### Calculated mean nearest-neighbour distances for crystals of space group P2/m

Calculations with PBEsol in the unnamed code give the mean nearest-neighbour distances of 9 crystals of space group P2/m. The table collects the results. The mean atomic mass is not a result of the calculations. It follows directly from the formula.

```
crystal     mean atomic mass (u)  mean nearest-neighbour distance (Å)
TiRu3O8                       40                                 1.94
ZrTiN2                        42                                 2.17
TaNb2N3                       68                                 2.18
Sc4S3O3                       32                                 2.23
Zr5HfN6                       60                                 2.26
CrMoGe2S2                     60                                 2.35
Pt8Si3Ge                     143                                 2.46
TaNb2P3                       77                                 2.47
BeSnPb2Te4                   132                                 2.93
```

A trend is visible. Crystals with a higher mean atomic mass mostly show a larger mean nearest-neighbour distance. Not every pair follows this. ZrTiN2 has a mean atomic mass of 42 u, and Sc4S3O3 one of 32 u. The mean nearest-neighbour distance of ZrTiN2 is smaller, however, at 2.17 Å compared with 2.23 Å. Of all entries, BeSnPb2Te4 has the largest mean nearest-neighbour distance (2.93 Å). At the other end stands TiRu3O8, with 1.94 Å.